Calculated mean nearest-neighbour distance and density for crystals of space group Cm

Calculations with PET-OMat-S+D3(BJ) in UPET 0.3.1 gave the mean nearest-neighbour distance and density of the 15 crystals of space group Cm listed here. Mean atomic masses were taken from the formulas and did not come from the calculations.

```
crystal       mean nearest-neighbour distance (Å)  mean atomic mass (u)  density (g/cm³)
Bi4Te3S3                                   2.9290                   131              7.4
BiSb5Te9                                   3.0331                   131              6.7
WMoTe3S                                    2.5639                   116              8.5
In4BSb3As2                                 2.4903                    99              5.8
W4SeS7                                     2.4169                    87              8.0
GaAlSb2                                    2.6574                    85              4.9
GaInSbP                                    2.4918                    84              5.2
Ga5InSe6                                   2.4844                    78              5.1
As4Te3S3                                   2.5550                    78              5.4
Ga2SeS                                     2.3896                    63              4.5
YSc2In3N6                                  2.2869                    51              6.7
Al2Ga3InN6                                 1.9273                    38              5.4
ScAl2Ga2InN6                               1.9418                    36              5.0
AsPN2Cl4                                   1.8605                    34              2.4
TiSiGeN4                                   1.8465                    29              5.0
```

At 3.0331 Å, BiSb5Te9 showed the largest mean nearest-neighbour distance of the table. TiSiGeN4 showed the smallest mean nearest-neighbour distance, at 1.8465 Å. As a tendency, the mean nearest-neighbour distance was larger for crystals with a higher mean atomic mass. Against this tendency, the mean nearest-neighbour distance of W4SeS7 (2.4169 Å) was smaller than that of As4Te3S3 (2.5550 Å), even though its mean atomic mass was higher (87 u against 78 u).